Crystals that contain silicon and their transverse speed of sound, Poisson's ratio, bulk modulus and Young's modulus

The table below lists transverse speed of sound, Poisson's ratio, bulk modulus and Young's modulus for 18 crystals that contain silicon, all calculated with PET-OMat-S in UPET 0.3.1.

```
crystal           structure  transverse speed of sound (km/s)  Poisson's ratio  bulk modulus (GPa)  Young's modulus (GPa)
Si5PbN8                 I-4                             4.729             0.28              213.20                    285
ScVSi4                 F222                             4.686             0.21              120.88                    210
MoSiGe                 Cmcm                             4.314             0.19              176.08                    332
Mn8Co4Si3Ge           P-43m                             3.763             0.27              199.93                    274
Co6NiPdSi8               R3                             3.697             0.31              208.59                    243
HfTiSi3Ge                Cm                             3.459             0.23              121.60                    197
Al2Co4SiGe3              Cm                             3.251             0.29              147.50                    182
Si5Sn3                 Pmm2                             2.927             0.26               59.69                     87
CoNi2Mo2Si4            P3m1                             2.890             0.36              171.36                    143
NbSiBi               P4/nmm                             2.864             0.22              110.32                    184
CoNi6PdSi4Ge4            Cm                             2.852             0.33              148.99                    156
CoPt3Si4                 Pm                             2.625             0.32              180.97                    199
Hf3Si3N8                P-6                             2.610             0.37              153.52                    119
BaScSiH               P-6m2                             2.584             0.26               44.95                     65
Ni2SiGe                Pmm2                             2.556             0.36              151.28                    129
W2Mo4Si3                 C2                             2.176             0.37              146.58                    112
NiMoSi         half-Heusler                             1.710             0.44              161.10                     59
La2Pt2SiGe             Pmm2                             1.559             0.39               98.93                     63
```

- The Poisson's ratio and the transverse speed of sound mostly move in opposite directions in this table.
- Against the trend, Si5PbN8 combines a higher Poisson's ratio than NbSiBi (0.28 versus 0.22) with a higher transverse speed of sound (4.729 km/s versus 2.864 km/s).
- Also at odds with the tendency is CoNi2Mo2Si4 relative to BaScSiH. Its Poisson's ratio (0.36) is higher than that of BaScSiH (0.26), and still its transverse speed of sound (2.890 km/s) is higher than the value for BaScSiH (2.584 km/s).
- Between MoSiGe, at 0.19, and NiMoSi, at 0.44, lie all other Poisson's ratios of the table.
- The 5 crystals that contain nickel have a mean Poisson's ratio of 0.36. The others average 0.28.